**Crystals of space group P4/mmm and their calculated elastic constant C13, Drude plasma energy, c-axis product of resistivity and mean free path and longitudinal speed of sound**

We consider 12 crystals of space group P4/mmm. Their elastic constant C13, Drude plasma energy, c-axis product of resistivity and mean free path and longitudinal speed of sound, given in the table, are results of PBEsol calculations carried out in the unnamed code.

<table>
<tr><th>crystal</th><th>C13 (GPa)</th><th>Drude plasma energy (eV)</th><th>c-axis product of resistivity and mean free path (×10⁻¹⁶ Ω m²)</th><th>longitudinal speed of sound (km/s)</th></tr>
<tr><td>Ta3Nb</td><td>162.41</td><td>8.8</td><td>4.079</td><td>4.380</td></tr>
<tr><td>Ta3W</td><td>184.75</td><td>8.1</td><td>5.790</td><td>4.328</td></tr>
<tr><td>W3Mo</td><td>201.46</td><td>7.7</td><td>7.640</td><td>5.448</td></tr>
<tr><td>RhW</td><td>211.49</td><td>7.2</td><td>8.435</td><td>5.781</td></tr>
<tr><td>AlCu2Mo3</td><td>170.68</td><td>5.1</td><td>31.009</td><td>5.728</td></tr>
<tr><td>Al2CuRh3</td><td>165.75</td><td>4.9</td><td>16.264</td><td>6.176</td></tr>
<tr><td>NbAl3Ni2</td><td>134.91</td><td>4.9</td><td>12.030</td><td>6.767</td></tr>
<tr><td>Zr2Hf2O</td><td>99.27</td><td>4.9</td><td>10.462</td><td>4.824</td></tr>
<tr><td>Ta2NbRu3</td><td>199.69</td><td>4.6</td><td>11.757</td><td>5.133</td></tr>
<tr><td>HfNbGe2</td><td>39.72</td><td>4.3</td><td>11.030</td><td>4.740</td></tr>
<tr><td>Ti3Cu2Mo</td><td>125.98</td><td>4.2</td><td>13.333</td><td>5.496</td></tr>
<tr><td>Zr2Hf2C</td><td>97.64</td><td>3.9</td><td>10.915</td><td>4.818</td></tr>
</table>

The longitudinal speed of sound ranges from 4.328 km/s for Ta3W to 6.767 km/s for NbAl3Ni2. In most cases, the crystals whose c-axis product of resistivity and mean free path is larger are also those whose longitudinal speed of sound is higher. Consider, as a counterexample, Ta2NbRu3 and RhW. The c-axis product of resistivity and mean free path is 11.757 ×10⁻¹⁶ Ω m² for Ta2NbRu3 and 8.435 ×10⁻¹⁶ Ω m² for RhW, whereas the longitudinal speed of sound is 5.133 km/s and 5.781 km/s, so the longitudinal speed of sound of Ta2NbRu3 is lower despite its larger c-axis product of resistivity and mean free path. Averaged over the 3 crystals that contain aluminium, the longitudinal speed of sound is 6.224 km/s. For the remaining crystals the mean is 4.994 km/s.